This page collects the net spin moment per atom and volume per atom of 15 crystals of space group P-6m2 that contain tin, as calculated with PBE in VASP 6.6.1.

| crystal | net moment per atom (μB) | volume per atom (Å³) |
|---|---|---|
| Ba5Cr2Al3Sn | 0.0 | 33.7 |
| Sc3Mn3Sn2 | 1.1 | 19.2 |
| YMn6GeSn5 | 1.0 | 17.3 |
| Zr2Mn12GaSn11 | 1.0 | 17.1 |
| ZrMn6GaSn5 | 1.0 | 16.9 |
| ZrCr6AlSn5 | 0.0 | 16.7 |
| Fe3W3Sn2 | 0.9 | 16.1 |
| Zr2AlCo12Sn11 | 0.0 | 16.0 |
| Fe7Sn4 | 1.4 | 15.6 |
| Mn2CoCuSn2 | 1.2 | 15.5 |
| V3Fe3Sn2 | 0.7 | 14.7 |
| YMn6Si3Ge2Sn | 0.9 | 14.5 |
| Mn6GaSn | 1.3 | 13.0 |
| Mn6SnP4 | 0.7 | 12.5 |
| Co4SnP | 0.2 | 12.2 |

Across these crystals, the net spin moment per atom and the volume per atom do not appear to be related in any obvious way. Of the crystals in the table, 3 contain aluminium. Their mean net spin moment per atom is 0.0 μB, while that of the others is 0.9 μB.